The table below lists the elastic constant C33, transverse speed of sound, density and elastic constant C13 of 9 crystals that contain oxygen, calculated at the PET-OMat-S level with UPET.

| crystal | structure | C33 (GPa) | transverse speed of sound (km/s) | density (g/cm³) | C13 (GPa) |
|---|---|---|---|---|---|
| BeHg3O4 | I-42m | 119.7 | 1.4 | 9.58 | 89.85 |
| CdCu2O3 | P3m1 | 176.0 | 1.6 | 6.02 | 85.17 |
| Ba2LaVO6 | I4/m | 233.1 | 2.5 | 5.96 | 81.57 |
| Ru2O3 | R-3c | 227.6 | 2.6 | 7.76 | 193.70 |
| AlInCdO4 | R3m | 264.7 | 2.7 | 5.94 | 114.03 |
| MgCdNi4O8 | I-4m2 | 163.6 | 3.0 | 5.43 | 109.41 |
| Ta2ZnO6 | P4_2/mnm | 344.0 | 3.1 | 8.14 | 135.91 |
| Li2NbBiO6 | R3 | 205.0 | 3.3 | 5.91 | 68.60 |
| ScBO3 | R-3c | 193.9 | 4.8 | 3.35 | 98.21 |

- The density ranges from 3.35 g/cm³ for ScBO3 to 9.58 g/cm³ for BeHg3O4.
- In general, a higher density goes along with a lower transverse speed of sound in this set.
- For Ta2ZnO6 and Ba2LaVO6 the tendency does not hold. With 8.14 g/cm³, the density of Ta2ZnO6 is higher than the 5.96 g/cm³ of Ba2LaVO6, yet its transverse speed of sound, 3.1 km/s, is higher than 2.5 km/s.
- The density of CdCu2O3 (6.02 g/cm³) is close to that of Li2NbBiO6 (5.91 g/cm³), yet the two differ markedly in transverse speed of sound, with 1.6 km/s against 3.3 km/s.